Results for crystals of space group R-3m that contain germanium: band gaps

The following table holds results for 10 crystals of space group R-3m that contain germanium, namely their band gaps. These were computed with PBE in Quantum ESPRESSO. The mean atomic mass is taken from the formula of each crystal and does not come from the calculations.

```
crystal,mean atomic mass (u),band gap (eV)
ZnGeO2,42.5,0.49
ZnGeN2,41.5,0.69
ZrTiGe2,71.1,0.00
SiGe3,61.5,0.26
MgGeN2,31.2,2.26
Ge7Se5S2,69.1,0.00
Si3Ge,39.2,0.59
GeSb2Te4,118.1,0.00
NbGeO4,38.3,0.00
Ca2Hg3Ge,125.8,0.00
```

The band gap mostly runs against the mean atomic mass, so that a higher mean atomic mass tends to come with a smaller band gap. NbGeO4 and ZnGeO2 are one counterexample. The mean atomic mass of ZnGeO2 (42.5 u) is higher than that of NbGeO4 (38.3 u), but the band gap of ZnGeO2 (0.49 eV) is larger than that of NbGeO4 (0.00 eV).